**Shear modulus, bulk modulus and elastic constant C33 of crystals of three elements**

This table gives shear modulus, bulk modulus and elastic constant C33 for 10 crystals of three elements. They were computed in CP2K at the LDA level.

\begin{tabular}{lrrr}
\hline
crystal & shear modulus (GPa) & bulk modulus (GPa) & C33 (GPa) \\
\hline
Al3As2P (P3m1) & 44.86 & 78.87 & 157 \\
Al2GaP3 (I-4m2) & 51.42 & 89.18 & 136 \\
Al2InP3 (I-4m2) & 43.07 & 82.72 & 119 \\
GaAlSb2 (R3m) & 33.29 & 56.26 & 112 \\
KSbO3 (R-3) & 36.41 & 79.35 & 100 \\
InTlS2 (P6\_3/mmc) & 27.43 & 59.50 & 93 \\
KInSe2 (I4/mcm) & 16.51 & 28.35 & 85 \\
Sb2Te2S (R3m) & 29.15 & 48.94 & 63 \\
GeSn2Se6 (P-31m) & 20.55 & 38.38 & 31 \\
BiIO (P4/nmm) & 22.49 & 37.71 & 31 \\
\hline
\end{tabular}

At 89.18 GPa, the bulk modulus of Al2GaP3 is the highest in the table. The lowest is that of KInSe2, at 28.35 GPa. A higher bulk modulus is, as a rule, accompanied by a higher shear modulus. Al2InP3 departs from this pattern relative to Al3As2P. Its bulk modulus is higher, 82.72 GPa against 78.87 GPa, while its shear modulus is lower, 43.07 GPa against 44.86 GPa. Of the crystals, 3 contain phosphorus. Their mean bulk modulus is 83.59 GPa, compared with 49.78 GPa for the remainder.